**Crystals of space group R-3m that contain silicon: Poisson's ratio and elastic constant C11**

The table lists the Poisson's ratio and elastic constant C11 of 8 crystals of space group R-3m that contain silicon, calculated with PET-OMat-S in UPET.

| crystal | Poisson's ratio | C11 (GPa) |
|---|---|---|
| ZnFe6Si | 0.27 | 240.8 |
| Ti2SiC | 0.28 | 281.2 |
| AlFe6Si | 0.30 | 312.6 |
| GaFe6Si | 0.33 | 300.1 |
| InFe6Si | 0.33 | 239.2 |
| Co3RuSi8 | 0.33 | 230.4 |
| TiWSi2 | 0.35 | 199.7 |
| Zr2Si3GeN8 | 0.37 | 319.9 |

The Poisson's ratio ranges from 0.27 for ZnFe6Si to 0.37 for Zr2Si3GeN8. The elastic constant C11 and the Poisson's ratio show no clear relation in this table. With almost equal elastic constant C11, 240.8 GPa for ZnFe6Si and 239.2 GPa for InFe6Si, the two differ clearly in Poisson's ratio: 0.27 against 0.33.